Here we compare band gap, density and mean nearest-neighbour distance for 8 crystals that contain chlorine. The values come from calculations with r2SCAN+D3(BJ), run in GPAW 26.7.0. The mean atomic mass is not a calculated result. It follows from the formula.

| crystal | structure | mean atomic mass (u) | band gap (eV) | density (g/cm³) | mean nearest-neighbour distance (Å) |
|---|---|---|---|---|---|
| HfCl3 | P6_3/mcm | 71.2 | 0.00 | 4.651 | 2.5175 |
| Au2BrCl | P4/mmm | 127.3 | 0.00 | 10.231 | 2.9597 |
| Ag3AuCl4 | P-43m | 82.8 | 1.02 | 5.213 | 2.5774 |
| GaTeCl | Pnnm | 77.6 | 2.58 | 4.525 | 2.3444 |
| BaCl2 | Pnma | 69.4 | 5.52 | 3.957 | 3.1188 |
| Li6IBrCl4 | Cmmm | 32.5 | 5.99 | 2.855 | 2.5139 |
| NaCl | rock salt | 29.2 | 6.11 | 2.267 | 2.7765 |
| BeCl2 | CdI2 type | 26.6 | 6.45 | 2.582 | 2.2530 |

There is a tendency here. Crystals with a larger band gap mostly show a lower density. Not every crystal fits. Ag3AuCl4 has a larger band gap than HfCl3 (1.02 eV against 0.00 eV), but a higher density (5.213 g/cm³ against 4.651 g/cm³).